### Computed density of states near the Fermi level and maximum atomic spin moment for point defects in crystals that contain vanadium

This entry collects 7 point defects in crystals that contain vanadium. For each one I list the density of states near the Fermi level and maximum atomic spin moment, calculated in VASP at the LDA level.

| crystal | crystal structure | defect | DOS within 0.4 eV of the Fermi level (states/eV per atom) | max. spin moment of an atom (μB) |
|---|---|---|---|---|
| TiVO4 | Pmn2_1 | 12.5% Cl | 0.411 | 1.3 |
| Nb2VWO8 | P2/m | Se-doped, cell of 24 atoms | 0.541 | 1.4 |
| VTeSe | – | 8.33% Ta, sheet | 0.736 | 0.6 |
| VPt3 | I4/mmm | 16.7% Au | 0.913 | 0.5 |
| Ti2NbVO8 | Cmm2 | O vacancy (site 2 of 4), cell of 23 atoms | 0.485 | 1.4 |
| VMnO4 | Cmmm | Sn-doped, cell of 24 atoms | 0.430 | 2.2 |
| VO2 | rutile | 12.5% W | 0.671 | 0.1 |

The maximum atomic spin moment runs from 0.1 μB for VO2 with 12.5% W up to 2.2 μB for Sn-doped VMnO4. As a rough rule, a larger maximum atomic spin moment comes with a lower density of states near the Fermi level in these crystals. Compare Se-doped Nb2VWO8 and TiVO4 with 12.5% Cl. The maximum atomic spin moment of Se-doped Nb2VWO8 is larger (1.4 μB against 1.3 μB), and still its density of states near the Fermi level is higher (0.541 states/eV per atom against 0.411 states/eV per atom).